The following table holds band gap, lattice parameter a and formation energy of 7 crystals of space group Pmn2_1 that contain antimony, as computed with LDA in CP2K 2026.2. Band gaps from LDA are usually smaller than measured ones.

```
crystal     band gap (eV)  a (Å)  formation energy (eV/atom)
InAlSb2               0.5   4.43                       -0.13
GaInSb2               0.0   4.41                       -0.10
GaIn2Sb2As            0.0   4.38                       -0.15
GaAlSb2               0.5   4.29                       -0.16
Al2SbAs               0.9   4.15                       -0.33
Ga2SbAs               0.0   4.14                       -0.22
CoCuSb6               0.0   4.00                        0.09
```

InAlSb2 has the largest lattice parameter a in the table, at 4.43 Å, and CoCuSb6 the smallest, at 4.00 Å. We find no clear link between the lattice parameter a and the band gap for these crystals. Al2SbAs matches Ga2SbAs closely in lattice parameter a (4.15 Å against 4.14 Å) but not in band gap, where it has 0.9 eV against 0.0 eV.